**Computed Young's modulus and bulk modulus of crystals of two elements**

We calculate the Young's modulus and bulk modulus of 10 crystals of two elements with PBEsol in VASP and collect the values in the table below.

```
crystal,structure,Young's modulus (GPa),bulk modulus (GPa)
YH3,ReO3 type,36,36.4
SiO2,P1,53,51.5
CaSi,Cmcm,99,56.9
ZnSe2,Pa-3,79,68.2
TiAl3,Pmm2,166,104.4
MnZn,CsCl type,125,134.5
Al3Rh,Cu3Au type,140,147.6
HfSi2,Fddd,266,149.9
HfSi,Cmcm,246,163.0
V3Ir,Pm-3n,339,260.9
```

YH3 shows the lowest Young's modulus, 36 GPa, and V3Ir the highest, 339 GPa. Crystals with a higher bulk modulus mostly have a higher Young's modulus as well. Compare ZnSe2 with CaSi: ZnSe2 has the higher bulk modulus (68.2 GPa versus 56.9 GPa) but the lower Young's modulus (79 GPa versus 99 GPa). Al3Rh and HfSi2 have nearly the same bulk modulus (147.6 GPa and 149.9 GPa) but clearly different Young's moduli (140 GPa and 266 GPa).